Calculated values of the Fermi velocity, basal-plane phonon-limited resistivity at 300 K, bulk modulus and basal-plane product of resistivity and mean free path for 6 crystals of space group I4mm are summarized below. The calculations used PBEsol as implemented in the unnamed code.

| crystal | mean Fermi velocity (×10⁵ m/s) | basal-plane phonon-limited resistivity at 300 K (μΩ cm) | bulk modulus (GPa) | basal-plane product of resistivity and mean free path (×10⁻¹⁶ Ω m²) |
|---|---|---|---|---|
| VSiGe | 4.9 | 11.03 | 164 | 11.3 |
| TiWGe | 3.4 | 51.25 | 198 | 20.5 |
| TiAlCu | 3.0 | 24.74 | 134 | 13.5 |
| TiAlIr | 2.4 | 55.19 | 177 | 15.3 |
| TiAlAg | 3.8 | 13.76 | 122 | 14.4 |
| WSiGe | 5.0 | 18.95 | 211 | 48.9 |

- Among these crystals, WSiGe has the highest bulk modulus, 211 GPa, and TiAlAg the lowest, 122 GPa.
- A larger basal-plane product of resistivity and mean free path is mostly accompanied by a higher bulk modulus in this set, though not in every case.
- TiAlAg runs against this trend. Its basal-plane product of resistivity and mean free path is larger than that of VSiGe (14.4 ×10⁻¹⁶ Ω m² against 11.3 ×10⁻¹⁶ Ω m²), yet its bulk modulus is lower (122 GPa against 164 GPa).